Calculated mean nearest-neighbour distance, surface energy and density of states near the Fermi level of films with (110) faces

What follows is a table of mean nearest-neighbour distance, surface energy and density of states near the Fermi level for 6 films with (110) faces, computed with VASP 6.6.1 at the PBEsol level.

\begin{tabular}{lrrrrr}
\hline
crystal & crystal structure & film & mean nearest-neighbour distance (Å) & surface energy (J/m²) & DOS within 0.2 eV of the Fermi level (states/eV per atom) \\
\hline
GdYN2(110) & P4/mmm & 4.9 Å & 2.2469 & 1.004 & 0.02 \\
HfTi2N3(110) & I4/mmm & 6.5 Å & 2.0638 & 1.525 & 0.36 \\
HfTiCN(110) & P4/mmm & 11.0 Å & 2.1253 & 1.709 & 0.26 \\
Ru2SiGe(110) & P4/mmm & 4.2 Å & 2.4693 & 1.895 & 0.89 \\
Pd(110) & fcc & 9.6 Å & 2.6752 & 1.986 & 2.28 \\
CoNi(110) & P4/mmm & 8.6 Å & 2.3915 & 2.801 & 1.33 \\
\hline
\end{tabular}

Among the crystals listed, the largest mean nearest-neighbour distance belongs to Pd(110) (2.6752 Å) and the smallest mean nearest-neighbour distance to HfTi2N3(110) (2.0638 Å). In general, the mean nearest-neighbour distance follows the density of states near the Fermi level: where the density of states near the Fermi level is higher, the mean nearest-neighbour distance is usually larger too. One departure from this trend is HfTi2N3(110): its density of states near the Fermi level of 0.36 states/eV per atom is higher than that of GdYN2(110) (0.02 states/eV per atom), yet its mean nearest-neighbour distance, 2.0638 Å, is smaller than the 2.2469 Å of GdYN2(110).